# Formation energy and mean nearest-neighbour distance across a set of crystals that contain zirconium

We calculated the formation energy and mean nearest-neighbour distance of 11 crystals that contain zirconium with PBE, running the calculations in CP2K. The table gathers the results.

```
crystal,structure,formation energy (eV/atom),mean nearest-neighbour distance (Å)
Ba3ZrSn2O9,P4/mmm,-2.475,2.2835
CaZrCuO4,I4mm,-2.364,2.0563
KLaZr2O6,Pmm2,-3.185,2.1961
Sc2ZrAs2Se2,Pmmm,-1.269,2.7052
ZrHfO4,P-42_1m,-3.479,2.0911
ZrHf3C2N2,Pm,-1.534,2.2783
ZrTiSi2,Pmmm,-0.527,2.7167
ZrSiO4,I-4m2,-2.788,1.8476
ZrHf2NbPb4O12,I4/mmm,-2.399,2.2249
ZrGa3,I4/mmm,-0.487,2.7727
SrZrSnPbO6,P4/mmm,-2.247,2.2474
```

Sort the rows by formation energy and the mean nearest-neighbour distance mostly climbs along with it, so a higher formation energy usually means a larger mean nearest-neighbour distance. CaZrCuO4 and Ba3ZrSn2O9 run against this tendency. CaZrCuO4 has the higher formation energy of the two (-2.364 eV/atom and -2.475 eV/atom), while its mean nearest-neighbour distance is smaller (2.0563 Å and 2.2835 Å). Averaged over the 7 crystals that contain oxygen, the formation energy is -2.705 eV/atom, compared with -0.954 eV/atom for the remaining crystals. We cannot tell from these calculations whether all of the crystals can be made. Some of them exist only on paper.